Calculated work function and mean nearest-neighbour distance of films that contain gold

The table below lists the work function and mean nearest-neighbour distance of 9 films that contain gold. I calculate all values with LDA in SIESTA.

\begin{tabular}{lrrrr}
\hline
crystal & crystal structure & film & work function (eV) & mean nearest-neighbour distance (Å) \\
\hline
Y3Au2(100) & P4/mbm & 4.0 Å & 2.877 & 2.83 \\
Na11Au4Bi5(110) & – & 13 Å, Au at the surface & 3.791 & 2.99 \\
In3Ag3Au2(0001) & – & 10 Å, In at the surface & 4.301 & 2.88 \\
CuAuSb2(10-10) & – & 11 Å, Sb at the surface & 4.597 & 2.67 \\
CuAuSn(001) & I4/mmm & 6.4 Å & 4.611 & 2.69 \\
Ag3Au2(10-11) & R-3m & 9.9 Å & 4.826 & 2.79 \\
AuGe2(311) & fluorite & 3.7 Å & 4.941 & 2.46 \\
Li2AuPt3(11-20) & – & 8 Å, Au at the surface & 5.145 & 2.56 \\
AuPt(11-20) & WC type & 6.9 Å & 5.220 & 2.65 \\
\hline
\end{tabular}

AuPt(11-20) has the largest work function in the table, 5.220 eV, and Y3Au2(100) the smallest, 2.877 eV. On the whole, the work function falls as the mean nearest-neighbour distance rises: where the mean nearest-neighbour distance is larger, the work function tends to be smaller. Against this tendency, Ag3Au2(10-11) has a larger mean nearest-neighbour distance than CuAuSb2(10-10) (2.79 Å against 2.67 Å) and yet a larger work function (4.826 eV against 4.597 eV).